### Values of maximum zone-centre phonon frequency without LO shift, density and lattice parameter a for crystals with the Heusler structure

Listed are 12 crystals with the Heusler structure with their maximum zone-centre phonon frequency without LO shift, density and lattice parameter a, each calculated with MACE-MPA-0 in MACE 0.3.16.

\begin{tabular}{lrrr}
\hline
crystal & max. phonon at Γ, no LO shift (cm⁻¹) & density (g/cm³) & a (Å) \\
\hline
Ba2AgSb & 90.48 & 5.59 & 8.43 \\
RbKAu2 & 95.85 & 6.23 & 8.21 \\
Ac2ZnSn & 101.36 & 8.13 & 8.05 \\
YInAu2 & 128.68 & 11.47 & 7.02 \\
Ni2HgGe & 148.49 & 11.17 & 6.15 \\
Ni2SiGe & 215.51 & 7.42 & 5.80 \\
MnCo2Ge & 232.90 & 8.63 & 5.74 \\
LiCdAg2 & 259.04 & 7.63 & 6.63 \\
LiInAg2 & 269.04 & 7.66 & 6.64 \\
Al2NiW & 322.25 & 9.13 & 6.00 \\
VAlFe2 & 374.89 & 6.71 & 5.73 \\
LiGa2Ni & 381.79 & 6.60 & 5.91 \\
\hline
\end{tabular}

The density does not follow the lattice parameter a in any clear way here.